# Electron affinity, ionisation energy and band gap of films that contain bromine

The table below lists 15 films that contain bromine with their electron affinity, ionisation energy and band gap, all calculated with HSE06 in VASP. Before these calculations, the structures had been relaxed with PBEsol.

```
crystal            crystal structure                               film  electron affinity (eV)  ionisation energy (eV)  band gap (eV)
Cs2TiBr2Cl4(110)                Imm2                             18.0 Å                   3.965                     6.9            2.9
RbBr(110)                  CsCl type                             14.4 Å                   1.204                     5.9            4.6
LiCuBrCl(11-20)                 P3m1                              5.8 Å                   2.358                     6.6            4.2
InBr(010)                       Cmcm                              6.0 Å                   2.263                     5.3            3.0
CaCdAsBr(11-20)                P-6m2                              9.6 Å                   2.717                     4.9            2.2
CaBr2(001)                      Pnnm                             10.8 Å                   1.773                     7.3            5.5
Cs2PtBr4F2(110)                    –              8 Å, F at the surface                   3.904                     6.8            2.9
SrCaPBr(110)                  P4/mmm                              9.2 Å                   2.373                     3.7            1.3
KSn2AsBr2(11-20)               P-6m2                              6.3 Å                   4.092                     4.7            0.6
Cs2Ga2Br3Cl3(110)               Fmm2                             11.3 Å                   4.405                     6.0            1.6
LiBr(10-10)                 wurtzite                             14.3 Å                   1.822                     7.9            6.1
CdBiBrO2(010)                 P2_1/m                              4.2 Å                   3.241                     7.4            4.1
NaBr(110)                  rock salt                              4.2 Å                   2.004                     7.0            5.0
SiGe3Br(010)                       –  13 Å, H-capped, Br at the surface                   4.810                     5.8            0.9
Cd2AsBr(11-20)                  P3m1                              4.4 Å                   3.282                     6.0            2.7
```

The extremes of the electron affinity are SiGe3Br(010) at 4.810 eV and RbBr(110) at 1.204 eV. The electron affinity and the band gap tend to move in opposite directions in this table. An exception to this is Cs2TiBr2Cl4(110) compared with SrCaPBr(110). Its electron affinity is larger (3.965 eV against 2.373 eV), and still its band gap (2.9 eV) is larger than that of SrCaPBr(110) (1.3 eV). Of these crystals, 3 contain caesium. Their mean electron affinity is 4.091 eV, while the others have a mean of 2.662 eV.